We calculated the transverse speed of sound, mean nearest-neighbour distance, static permittivity and electronic permittivity of 6 crystals of space group Cm with PBEsol. The calculations were run in the unnamed code, and the results are collected in the table below.

\begin{tabular}{lrrrr}
\hline
crystal & transverse speed of sound (km/s) & mean nearest-neighbour distance (Å) & static relative permittivity & electronic relative permittivity \\
\hline
Mg2Zr3TiO10 & 3.772 & 1.980 & 21.9 & 4.26 \\
Sc2NbSbO8 & 3.429 & 1.942 & 20.9 & 4.35 \\
GaBP2 & 4.722 & 2.064 & 11.8 & 10.89 \\
Zn2AlAgSeS3 & 2.463 & 2.323 & 9.2 & 6.51 \\
Li2MgSiSe3S & 2.223 & 2.300 & 7.4 & 4.93 \\
CaMg5Se6 & 1.903 & 2.583 & 7.2 & 4.66 \\
\hline
\end{tabular}

The largest mean nearest-neighbour distance in the table belongs to CaMg5Se6 (2.583 Å). The smallest mean nearest-neighbour distance belongs to Sc2NbSbO8 (1.942 Å). The static permittivity and the mean nearest-neighbour distance tend to run in opposite directions here. Where the static permittivity is higher, the mean nearest-neighbour distance is mostly smaller. One exception is Mg2Zr3TiO10. Its static permittivity is higher than that of Sc2NbSbO8 (21.9 against 20.9), yet its mean nearest-neighbour distance is larger (1.980 Å against 1.942 Å).